## Calculated Young's modulus and formation energy for crystals that contain oxygen

Listed below are Young's modulus and formation energy of 6 crystals that contain oxygen. All values were calculated with vdW-DF-C09 using SIESTA.

```
crystal          Young's modulus (GPa)  formation energy (eV/atom)
SnPbO2 (P4/nmm)                   45.5                       −1.29
ZnCu3O4 (Pm-3m)                  164.5                       −0.99
WO3 (Cmcm)                       181.0                       −2.32
TaCuO3 (R-3c)                    194.1                       −2.23
ScAlIn2O6 (R3)                   195.7                       −2.61
WO3 (P6/mmm)                     287.2                       −2.29
```

Formation energy ranges from −2.61 eV/atom for ScAlIn2O6 to −0.99 eV/atom for ZnCu3O4. Crystals with a higher formation energy mostly have a lower Young's modulus. The tendency fails for ZnCu3O4 and SnPbO2: formation energy −0.99 eV/atom against −1.29 eV/atom, Young's modulus 164.5 GPa against 45.5 GPa. The crystal with the higher formation energy, ZnCu3O4, has the higher Young's modulus. For WO3 (Cmcm) and WO3 (P6/mmm) the formation energies are nearly equal, −2.32 eV/atom and −2.29 eV/atom, while the Young's moduli differ clearly, 181.0 GPa and 287.2 GPa.